# Calculated volume per atom, density and band gap for crystals of space group Cm that contain tellurium

Here we look at 11 crystals of space group Cm that contain tellurium. Their volume per atom, density and band gap were calculated with r2SCAN, using the unnamed plane-wave code, and are given in the table. Only the mean atomic mass is not a calculated result here. It follows from the formula alone.

| crystal | volume per atom (Å³) | density (g/cm³) | band gap (eV) | mean atomic mass (u) |
|---|---|---|---|---|
| Ga4Te2SeS3 | 26.82 | 4.39 | 2.4 | 70.9 |
| MgZn2Te3 | 30.30 | 4.91 | 1.8 | 89.6 |
| MgZn2Te2Se | 28.06 | 4.83 | 1.5 | 81.5 |
| ZnCd3Te2SeS | 29.29 | 5.45 | 1.0 | 96.1 |
| Cd6TeSe2S3 | 28.03 | 5.21 | 0.9 | 88.0 |
| ZnCdTeSe | 28.64 | 5.57 | 0.7 | 96.1 |
| GeSnSb2Te5 | 32.97 | 6.00 | 0.0 | 119.2 |
| Sn4Te2SeS5 | 26.89 | 4.99 | 0.0 | 80.8 |
| Al2GaCd3Bi3Te3 | 33.59 | 6.06 | 0.0 | 122.6 |
| Ga2CuAgTe3Se | 27.48 | 5.84 | 0.0 | 96.6 |
| GeSn2Te3Se | 30.50 | 6.00 | 0.0 | 110.3 |

When we compare the density with the band gap, we see that a higher density usually comes with a smaller band gap. ZnCdTeSe and Sn4Te2SeS5 depart from this pattern. The density is higher for ZnCdTeSe (5.57 g/cm³) than for Sn4Te2SeS5 (4.99 g/cm³), yet the band gap of ZnCdTeSe, at 0.7 eV, is larger than the 0.0 eV found for Sn4Te2SeS5. For the 3 crystals in the table that contain tin, the mean band gap comes to 0.0 eV. For all the others it is 1.0 eV.